Below you'll find 14 crystals that contain tin with their mean nearest-neighbour distance, density and band gap. These are calculated values. The method was PBE+D3, run in SIESTA. The mean atomic mass is not a result of the calculations. It follows from the formula.

```
crystal,structure,mean nearest-neighbour distance (Å),density (g/cm³),band gap (eV),mean atomic mass (u)
Si3SnO8,P2,1.80,5.13,3.235,27.6
MgSnP2,I-42d,2.54,3.36,1.325,51.2
SnPbP2,R3m,2.60,5.05,0.490,97.0
ZnSnO3,Pnma,2.04,6.68,0.886,46.4
MgZn2SnO4,P1,2.02,5.17,1.228,42.2
MgSnO3,Pnma,2.07,5.51,1.682,38.2
Si2GeSnO8,Pmmm,1.84,5.38,1.626,31.3
Cs2SnPbBr5Cl,Amm2,3.10,4.35,0.918,102.7
K2SnPbBr6,P4/mmm,3.15,3.66,0.876,88.4
SiGe5Sn2,Ama2,2.52,4.90,0.000,78.6
SiSnPb2O6,R-3,2.02,9.01,1.047,65.7
Ge3Sn3N8,R3,1.94,6.07,0.711,49.0
ZnSnAs2,I-42d,2.52,5.39,0.000,83.5
Cs2BaSnBr5Cl,Amm2,3.08,3.80,1.886,95.7
```

The mean nearest-neighbour distance ranges from 1.80 Å for Si3SnO8 to 3.15 Å for K2SnPbBr6. Crystals with a higher mean atomic mass mostly have a larger mean nearest-neighbour distance as well. It is a tendency, not a strict rule. Ge3Sn3N8 and MgSnO3 go against this. Ge3Sn3N8 has the higher mean atomic mass, 49.0 u against 38.2 u. Yet its mean nearest-neighbour distance is smaller, 1.94 Å against 2.07 Å.